### Crystals that contain magnesium: extinction coefficient at 193 nm, refractive index at 589 nm and onset of strong absorption

The table below gives calculated values of the extinction coefficient at 193 nm, refractive index at 589 nm and onset of strong absorption for 6 crystals that contain magnesium. All calculations used r2SCAN (shifted to the r2SCANh gap) as implemented in VASP 6.6.1.

```
crystal,extinction coefficient at 193 nm,refractive index at 589 nm,onset of absorption above 10 per μm (eV)
MgAs3P (Pc),2.74,3.8,2.2
MgAs2P2 (P2_1/c),2.67,3.6,2.4
MgAs4 (P2_1/c),2.62,3.9,2.1
Mg2AsP7 (P1),2.58,3.4,2.8
MgP4 (P2_1/c),2.52,3.3,2.9
MgPbP2 (I-42d),2.43,4.3,2.0
```

Without exception, the ranking by refractive index at 589 nm is the inverse of the ranking by onset of strong absorption. The onset of strong absorption ranges from 2.0 eV for MgPbP2 to 2.9 eV for MgP4.